# Results for crystals that contain carbon: density, volume per atom and density of states near the Fermi level

Here are 9 crystals that contain carbon. For each one we give the density, volume per atom and density of states near the Fermi level, calculated with PBE in CP2K 2026.2.

| crystal | structure | density (g/cm³) | volume per atom (Å³) | DOS within 0.2 eV of the Fermi level (states/eV per atom) |
|---|---|---|---|---|
| Si5SnC2 | Cm | 3.533 | 16.64 | 0.07 |
| Si3Ge4C | P3m1 | 4.076 | 19.70 | 0.06 |
| Ge7C | Amm2 | 5.145 | 21.00 | 0.13 |
| TiNbAlC | P-6m2 | 5.240 | 14.24 | 0.35 |
| Ti2CdC | P6_3/mmc | 6.022 | 15.18 | 0.62 |
| YNi2B2C | I4/mmm | 6.084 | 10.91 | 0.50 |
| ZrNb3C4 | R-3m | 7.367 | 11.78 | 0.34 |
| HfNb3WC5 | R3m | 10.359 | 11.24 | 0.31 |
| Ta2Nb2WC5 | R-3m | 11.887 | 11.06 | 0.37 |

The highest density belongs to Ta2Nb2WC5 (11.887 g/cm³). The lowest density belongs to Si5SnC2 (3.533 g/cm³). The volume per atom and the density mostly move in opposite directions here. Where the volume per atom is larger, the density is usually lower.

Take Ge7C and Si5SnC2. The volume per atom of Ge7C is larger, 21.00 Å³ against 16.64 Å³. But its density is higher, 5.145 g/cm³ against 3.533 g/cm³. The crystal Ge7C has the larger volume per atom, yet it is the denser of the two. The reason is atomic mass. Its atoms weigh 65 u on average, against 35 u for Si5SnC2. Density is mean atomic mass over volume per atom, so the heavier atoms more than make up for the extra room.